Computed minimum direct gap and refractive index across crystals of space group R-3m

Here we compare minimum direct gap and refractive index for 14 crystals of space group R-3m. The values come from calculations with PBEsol, run in the unnamed code.

```json
[
  {"crystal": "BaTiF6", "minimum direct gap (eV)": 4.68, "long-wavelength refractive index": 1.6},
  {"crystal": "Sr3Ta2O8", "minimum direct gap (eV)": 4.16, "long-wavelength refractive index": 1.9},
  {"crystal": "Ca3Ta2O8", "minimum direct gap (eV)": 4.08, "long-wavelength refractive index": 1.9},
  {"crystal": "Ba3Ta2O8", "minimum direct gap (eV)": 4.58, "long-wavelength refractive index": 1.9},
  {"crystal": "Ca2AuBrO2", "minimum direct gap (eV)": 2.77, "long-wavelength refractive index": 2.1},
  {"crystal": "KLuS2", "minimum direct gap (eV)": 2.97, "long-wavelength refractive index": 2.3},
  {"crystal": "Si5GeN8", "minimum direct gap (eV)": 2.37, "long-wavelength refractive index": 2.4},
  {"crystal": "Al4GaN5", "minimum direct gap (eV)": 4.07, "long-wavelength refractive index": 2.4},
  {"crystal": "AlAgO2", "minimum direct gap (eV)": 2.81, "long-wavelength refractive index": 2.5},
  {"crystal": "BaSrTe2", "minimum direct gap (eV)": 2.02, "long-wavelength refractive index": 2.5},
  {"crystal": "GaAlN2", "minimum direct gap (eV)": 2.81, "long-wavelength refractive index": 2.5},
  {"crystal": "Ge5SnN8", "minimum direct gap (eV)": 1.30, "long-wavelength refractive index": 2.7},
  {"crystal": "Sc2GaInN4", "minimum direct gap (eV)": 2.22, "long-wavelength refractive index": 3.0},
  {"crystal": "Sc2GaIn2N5", "minimum direct gap (eV)": 1.75, "long-wavelength refractive index": 3.1}
]
```

In most cases, the minimum direct gap is smaller when the refractive index is higher. This is a tendency, not a law. One exception is Al4GaN5 compared with Ca2AuBrO2. The refractive index of Al4GaN5 is higher (2.4 against 2.1). Its minimum direct gap, 4.07 eV, is still larger than the 2.77 eV of Ca2AuBrO2. Refractive index spans from 1.6 for BaTiF6 to 3.1 for Sc2GaIn2N5. So Sc2GaIn2N5 has the highest refractive index and BaTiF6 the lowest refractive index.